## Table of density and elastic constant C12 for crystals that contain selenium

In this experiment 7 crystals that contain selenium were calculated with N12 in VASP, and their density and elastic constant C12 are set out below.

```json
[
  {"crystal": "Sb2SeO2", "structure": "I4/mmm", "density (g/cm³)": 7.20, "C12 (GPa)": 88.9},
  {"crystal": "AlCd2AuSe4", "structure": "I-42m", "density (g/cm³)": 6.08, "C12 (GPa)": 48.3},
  {"crystal": "AlCd2AgSe4", "structure": "I-42m", "density (g/cm³)": 5.33, "C12 (GPa)": 44.2},
  {"crystal": "LiAlCd2Se4", "structure": "I-42m", "density (g/cm³)": 4.67, "C12 (GPa)": 33.3},
  {"crystal": "Mg2InAgSe4", "structure": "I-42m", "density (g/cm³)": 4.58, "C12 (GPa)": 42.7},
  {"crystal": "LiGaSe2", "structure": "I-42d", "density (g/cm³)": 4.22, "C12 (GPa)": 25.0},
  {"crystal": "Ca2InAgSe4", "structure": "I-42m", "density (g/cm³)": 4.15, "C12 (GPa)": 38.1}
]
```

On the whole, the density is higher where the elastic constant C12 is higher. The tendency fails for Mg2InAgSe4 relative to LiAlCd2Se4: the elastic constant C12 is higher for Mg2InAgSe4 (42.7 GPa, as against 33.3 GPa), whereas the density is lower (4.58 g/cm³, as against 4.67 g/cm³). The elastic constant C12 ranges from 25.0 GPa for LiGaSe2 to 88.9 GPa for Sb2SeO2. Whether all of these crystals can actually be made is not established by calculations of this kind, and some exist only as theoretical structures.